**Computed Fermi velocities of crystals that contain cobalt**

For this part of the report, 9 crystals that contain cobalt were calculated with PBEsol in FLEUR MaX-R8.1, and their Fermi velocities are given in the table. Before these calculations, all structures had been relaxed with LDA. The mean atomic mass followed from the formula and was therefore not one of the calculated results.

| crystal | mean atomic mass (u) | mean Fermi velocity (×10⁵ m/s) |
|---|---|---|
| TiCo2Bi (Heusler) | 93.7 | 1.630 |
| CoNiP2 (P4/mmm) | 44.9 | 3.978 |
| CoSi2 (fluorite) | 38.4 | 7.720 |
| CoNiSiGe (P4mm) | 54.6 | 3.526 |
| CoNiSiSn (P4mm) | 66.1 | 3.470 |
| Al2CoRu (P4/mmm) | 53.5 | 3.860 |
| CoPd (R-3m) | 82.7 | 3.652 |
| CoNiCuPt (Pmmm) | 94.1 | 2.584 |
| CoMo2 (fluorite) | 83.6 | 3.438 |

Of all the crystals in the table, CoSi2 had the highest Fermi velocity (7.720 ×10⁵ m/s), and TiCo2Bi had the lowest Fermi velocity (1.630 ×10⁵ m/s). When the crystals were compared, those with a higher mean atomic mass mostly had a lower Fermi velocity.

CoPd and CoNiSiGe went against this. With 82.7 u, CoPd had a higher mean atomic mass than CoNiSiGe, which had 54.6 u. Even so, the Fermi velocity of CoPd, 3.652 ×10⁵ m/s, was higher than that of CoNiSiGe, 3.526 ×10⁵ m/s. The mean Fermi velocity was 4.905 ×10⁵ m/s for the 3 crystals that contain silicon and 3.190 ×10⁵ m/s for the remaining ones.